Films that contain aluminium compared by ionisation energy, band gap and electron affinity

For 6 films that contain aluminium, we calculated the ionisation energy, band gap and electron affinity with PBE+D3 in GPAW 26.7.0, and the results are listed in the table. Keep in mind that the structures were not relaxed with the same method: the relaxation was done with LDA.

| crystal | crystal structure | film | ionisation energy (eV) | band gap (eV) | electron affinity (eV) |
|---|---|---|---|---|---|
| AlGaO3(001) | C2/m | 5.5 Å | 7.05 | 2.1 | 4.9 |
| Al3AsP2(100) | Imm2 | 7.8 Å | 5.63 | 1.3 | 4.3 |
| Al2Ga2In2As5N(11-20) | – | 8 Å, N at the surface | 5.04 | 1.0 | 4.1 |
| Al2Ga2In2As5P(11-20) | – | 8 Å, P at the surface | 5.16 | 1.1 | 4.0 |
| AlGaInAs3(11-20) | – | 8 Å, As at the surface | 5.07 | 1.1 | 4.0 |
| Al2Ga2In2SbAs5(11-20) | – | 8 Å, Sb at the surface | 4.94 | 1.0 | 4.0 |

In most cases, going to a crystal with a larger band gap also brings a higher ionisation energy.